Maximum gap near the Fermi level, distance to the site's neighbours and substitution energy of point defects in crystals that contain oxygen

The maximum gap near the Fermi level, distance to the site's neighbours and substitution energy of 7 point defects in crystals that contain oxygen were computed at the AM05 level with SIESTA. The table below collects the results.

| crystal | crystal structure | defect | max. gap near the Fermi level (eV) | mean distance to neighbours (Å) | substitution energy (eV) |
|---|---|---|---|---|---|
| WMoO4 | – | Ru-doped, sheet, cell of 36 atoms | 0.49 | 2.1805 | 4.842 |
| ZnO | zinc blende | Pd-doped, cell of 32 atoms | 0.40 | 2.1461 | 4.353 |
| LiAg3O2 | Ibam | Cd-doped, cell of 24 atoms | 0.35 | 2.2546 | 2.304 |
| Cu2O | Pn-3m | N-doped, cell of 24 atoms | 0.51 | 1.7950 | 2.120 |
| Ba3Nb2O8 | R-3m | Ta-doped, cell of 26 atoms | 4.65 | 1.8523 | -0.505 |
| ZnBeO2 | I-42d | Al-doped, cell of 32 atoms | 2.86 | 1.8396 | -0.795 |
| MgZn2CdO4 | Pmm2 | Ga-doped, −3% biaxial strain in the (100) plane, cell of 32 atoms | 0.93 | 1.8859 | -1.706 |

The calculated distance to the site's neighbours was largest for Cd-doped LiAg3O2 (2.2546 Å) and smallest for N-doped Cu2O (1.7950 Å). A larger distance to the site's neighbours generally went together with a smaller maximum gap near the Fermi level. Ta-doped Ba3Nb2O8 was an exception when compared with N-doped Cu2O. Its distance to the site's neighbours was larger, 1.8523 Å against 1.7950 Å, and yet its maximum gap near the Fermi level was larger, 4.65 eV against 0.51 eV. A similar distance to the site's neighbours did not mean a similar maximum gap near the Fermi level: Ta-doped Ba3Nb2O8 and Al-doped ZnBeO2 had 1.8523 Å and 1.8396 Å, yet 4.65 eV and 2.86 eV. The defects were neutral, and their energies were for atoms exchanged with the pure elements.